We computed density of states near the Fermi level and net spin moment per atom with r2SCAN in the unnamed code for 13 films that contain platinum, and the table gives the results. For the structures, we relied on a prior relaxation with PBE.

\begin{tabular}{lrrrr}
\hline
crystal & crystal structure & film & DOS within 0.2 eV of the Fermi level (states/eV per atom) & net moment per atom (μB) \\
\hline
NiCu3Pt2(10-10) & P-3m1 & 4.7 Å & 0.78 & 0.2 \\
FeHgPt2(110) & P4/mmm & 6.1 Å & 0.61 & 1.0 \\
Ni2PdPt(110) & Pmmm & 8.7 Å & 0.88 & 0.7 \\
CoNiPt(11-20) & P3m1 & 6.6 Å & 0.79 & 1.1 \\
CoPt(110) & P4/mmm & 3.8 Å & 0.92 & 1.3 \\
Ni6PtGe(111) & – & 8 Å, Ge at the surface & 0.83 & 0.5 \\
TiAl2CoPt2(010) & Amm2 & 3.9 Å & 0.75 & 0.1 \\
NiPt(101) & P4/mmm & 4.3 Å & 0.93 & 0.8 \\
Fe2CoPt(010) & Immm & 6.4 Å & 0.72 & 2.1 \\
Ni2Cu5Pt7(11-20) & – & 10 Å, Ni at the surface & 0.65 & 0.2 \\
Fe5Ni4Pt(110) & Pmmm & 4.2 Å & 0.92 & 1.9 \\
FeNi6Pt(111) & – & 8 Å, Fe at the surface & 0.76 & 1.0 \\
Ni2PtRu(100) & – & 9 Å, Ru at the surface & 1.09 & 1.0 \\
\hline
\end{tabular}

Of all entries, Ni2PtRu(100) has the highest density of states near the Fermi level, at 1.09 states/eV per atom, and FeHgPt2(110) the lowest, at 0.61 states/eV per atom. Sorting the table by density of states near the Fermi level does not bring the net spin moment per atom into any clear order. Compare TiAl2CoPt2(010) and FeNi6Pt(111): almost equal in density of states near the Fermi level (0.75 states/eV per atom against 0.76 states/eV per atom), but well apart in net spin moment per atom (0.1 μB against 1.0 μB).